Computed bulk modulus, elastic constant C44 and elastic constant C11 for a set of crystals that contain hydrogen

We begin with a table of 17 crystals that contain hydrogen and their bulk modulus, elastic constant C44 and elastic constant C11. The values come from calculations with PET-MAD-S 1.6, carried out in UPET.

| crystal | bulk modulus (GPa) | C44 (GPa) | C11 (GPa) |
|---|---|---|---|
| Al2GaH9 (P-3m1) | 60.5 | 56.9 | 116.48 |
| Sr2BiH (P4/mmm) | 31.0 | 22.6 | 57.59 |
| BaLiH3 (cubic perovskite) | 35.3 | 47.8 | 81.71 |
| Rb4HCl3 (P4/mmm) | 15.3 | 6.0 | 27.01 |
| PdSnH6 (R-3) | 29.7 | 15.0 | 54.75 |
| LuH2 (fluorite) | 91.2 | 96.5 | 194.76 |
| KHBr2 (I4/mcm) | 13.7 | 6.0 | 28.94 |
| Mg3BiH3 (Pm-3m) | 40.5 | 17.4 | 80.61 |
| Rb2KScH6 (Fm-3m) | 20.6 | 13.3 | 51.28 |
| Ba2ZnH6 (I4/mmm) | 37.1 | 37.5 | 79.15 |
| LiGaPdH6 (P-31c) | 57.8 | 38.9 | 92.46 |
| AgHF2 (R-3m) | 46.2 | 1.8 | 47.18 |
| MoH2 (fluorite) | 200.4 | 125.0 | 356.50 |
| BaAsH (R3m) | 33.5 | 27.3 | 60.53 |
| LiH (rock salt) | 36.9 | 52.7 | 76.86 |
| H4NF (P6_3mc) | 32.0 | 4.4 | 41.02 |
| GaH2F (P4/mmm) | 73.8 | 29.2 | 157.51 |

There is a tendency in the table for the elastic constant C11 to be higher where the bulk modulus is higher. AgHF2 and BaLiH3 are one example that goes against this tendency. AgHF2 has the higher bulk modulus (46.2 GPa against 35.3 GPa), but its elastic constant C11 is lower: 47.18 GPa against 81.71 GPa. Likewise, H4NF has a higher bulk modulus than PdSnH6 (32.0 GPa and 29.7 GPa), and still its elastic constant C11 is lower, at 41.02 GPa for H4NF and 54.75 GPa for PdSnH6. Of all the crystals listed, MoH2 has the highest bulk modulus, at 200.4 GPa. The lowest bulk modulus belongs to KHBr2, at 13.7 GPa.